The band gap, lattice parameter b, formation energy and lattice parameter a of crystals of space group Pnc2 that contain oxygen

Below are calculated values for 11 crystals of space group Pnc2 that contain oxygen. The table gives the band gap, lattice parameter b, formation energy and lattice parameter a, computed with r2SCAN in VASP.

| crystal | band gap (eV) | b (Å) | formation energy (eV/atom) | a (Å) |
|---|---|---|---|---|
| ZrSnO4 | 3.78 | 4.915 | −2.808 | 5.233 |
| HfSnO4 | 3.76 | 4.844 | −2.881 | 5.218 |
| TiSnO4 | 3.48 | 4.657 | −2.610 | 5.062 |
| VSnO4 | 0.24 | 4.617 | −2.220 | 4.980 |
| VWO4 | 0.00 | 4.562 | −2.404 | 5.053 |
| GeSnO4 | 2.10 | 4.558 | −1.818 | 5.007 |
| TiVO4 | 0.00 | 4.502 | −2.984 | 4.845 |
| TaNbAl2O8 | 3.43 | 4.477 | −3.195 | 4.760 |
| TiGeO4 | 2.86 | 4.472 | −2.583 | 4.852 |
| WSiO4 | 0.00 | 4.243 | −2.221 | 5.160 |
| SiGeO4 | 4.20 | 4.196 | −2.323 | 4.639 |

Only one element differs along TiSnO4 3.48 eV, ZrSnO4 3.78 eV, HfSnO4 3.76 eV, each time one row further down the group. The band gap goes up at some steps and down at others. The band gap does not follow the formation energy in any clear way here. The mean band gap is 0.08 eV for the 3 crystals that contain vanadium, and 2.95 eV for the others.